This table gives calculated values of the work function and density of states near the Fermi level for 13 films with (11-20) faces. The calculations used PBE as implemented in VASP. The calculations start from structures that had already been relaxed with PBEsol.

| crystal | crystal structure | film | work function (eV) | DOS within 0.2 eV of the Fermi level (states/eV per atom) |
|---|---|---|---|---|
| Ba2AuPtAs2(11-20) | P-6m2 | 8.8 Å | 3.363 | 0.59 |
| Nb2C(11-20) | CdI2 type | 7.8 Å | 3.378 | 0.62 |
| AlCu(11-20) | WC type | 8.3 Å | 4.105 | 0.36 |
| In2SbN(11-20) | R3m | 7.8 Å | 4.159 | 0.15 |
| MoC(11-20) | WC type | 8.7 Å | 4.239 | 0.46 |
| NiRu2(11-20) | P-3m1 | 3.9 Å | 4.343 | 1.37 |
| CoCuSn2(11-20) | P-3m1 | 8.0 Å | 4.391 | 0.78 |
| Al2NiCuPt(11-20) | P3m1 | 6.1 Å | 4.611 | 0.45 |
| Al3NiCu(11-20) | P3m1 | 8.1 Å | 4.626 | 0.33 |
| Al2CS(11-20) | R3m | 3.4 Å | 4.651 | 0.51 |
| CoNiSi4(11-20) | R-3m | 3.8 Å | 4.652 | 0.50 |
| Co3Ge2(11-20) | P-6m2 | 7.7 Å | 4.792 | 1.02 |
| CdCuS2(11-20) | P3m1 | 7.6 Å | 5.681 | 0.52 |

Of the crystals in the table, CdCuS2(11-20) has the largest work function at 5.681 eV, and Ba2AuPtAs2(11-20) has the smallest, at 3.363 eV. The density of states near the Fermi level does not follow the work function in any clear way for these crystals. Although their work function is almost identical, at 4.343 eV for NiRu2(11-20) and 4.391 eV for CoCuSn2(11-20), the two differ clearly in density of states near the Fermi level, with 1.37 states/eV per atom and 0.78 states/eV per atom.